Calculated density and band gap for crystals that contain fluorine

Below are density and band gap of 6 crystals that contain fluorine. None of the values is measured. They were computed in the unnamed plane-wave code with PBE.

```
crystal  structure  density (g/cm³)  band gap (eV)
Lu2SiF3     I4/mmm             6.53            0.0
Tl2F        P4/mmm             5.39            0.0
BaHF        P4/nmm             4.80            3.6
SiSeF2      P4/mmm             3.98            0.0
CaF2          R-3m             3.10            7.2
Na2BrF      P4/mmm             2.79            4.5
```

The band gap and the density tend to move in opposite directions. Crystals with a larger band gap mostly have a lower density. Compare BaHF with SiSeF2. The band gap of BaHF is larger, at 3.6 eV against 0.0 eV. The density of BaHF is higher, at 4.80 g/cm³ against 3.98 g/cm³. This breaks the trend.